## Effective hole mass and mean nearest-neighbour distance in a set of crystals that contain aluminium

Using PBE+D3(BJ) in CP2K 2026.2, the effective hole mass and mean nearest-neighbour distance were calculated for 9 crystals that contain aluminium, and these values make up the table below.

```
crystal      structure  hole mass (mₑ)  mean nearest-neighbour distance (Å)
Al4BiSb3          Pmm2            0.14                               2.6770
AlSb       zinc blende            0.18                               2.6672
GaAlSb2             Cm            0.10                               2.6631
Al2TeSe            R3m            0.31                               2.5517
Al4Sb3P          P-43m            0.20                               2.5162
Al2GaAsP2        I-4m2            0.26                               2.3822
AlGa3P4            R3m            0.23                               2.3603
AlGa3P4           Pmm2            0.24                               2.3566
AlB3As4          P-6m2            0.48                               2.0815
```

There is a tendency in the table for a larger effective hole mass to go together with a smaller mean nearest-neighbour distance, even if not every crystal fits it. Al2TeSe does not follow this trend, however: its effective hole mass is larger than that of AlGa3P4 (R3m) (0.31 mₑ against 0.23 mₑ), yet its mean nearest-neighbour distance, 2.5517 Å, is larger than the 2.3603 Å of AlGa3P4 (R3m). The two ends of the range of mean nearest-neighbour distance are Al4BiSb3, with the largest mean nearest-neighbour distance of 2.6770 Å, and AlB3As4, with the smallest mean nearest-neighbour distance of 2.0815 Å.